### Table of density of states near the Fermi level, change in volume per atom and distance to the site's neighbours for point defects in crystals that contain germanium

The following table gives calculated values for 6 point defects in crystals that contain germanium: the density of states near the Fermi level, change in volume per atom and distance to the site's neighbours, obtained with MS2 in GPAW.

| crystal | crystal structure | defect | DOS within 0.4 eV of the Fermi level (states/eV per atom) | change in volume (%) | mean distance to neighbours (Å) |
|---|---|---|---|---|---|
| Si2GeC | P3m1 | 25% Ga | 0.16 | 0.0 | 2.40 |
| GeSn | zinc blende | 25% In | 0.31 | -0.3 | 2.62 |
| NiPdSiGe | Pmm2 | 25% Sn | 0.28 | 3.2 | 2.69 |
| Si2GeSn | P3m1 | 25% In | 0.14 | 4.5 | 2.75 |
| TiGe2 | Fddd | 25% Ta | 0.31 | 0.2 | 2.78 |
| BaHfGe2Cl | Cc | 25% Sn | 0.42 | 4.0 | 2.83 |

The largest change in volume per atom belongs to Si2GeSn with 25% In, at 4.5 %. The smallest change in volume per atom belongs to GeSn with 25% In, at -0.3 %. On the whole, the change in volume per atom and the distance to the site's neighbours rise together: where the change in volume per atom is larger, the distance to the site's neighbours is mostly larger too. Not every pair follows the tendency. Si2GeC with 25% Ga has the larger change in volume per atom (0.0 %, compared with -0.3 % for GeSn with 25% In), yet its distance to the site's neighbours is smaller (2.40 Å, compared with 2.62 Å).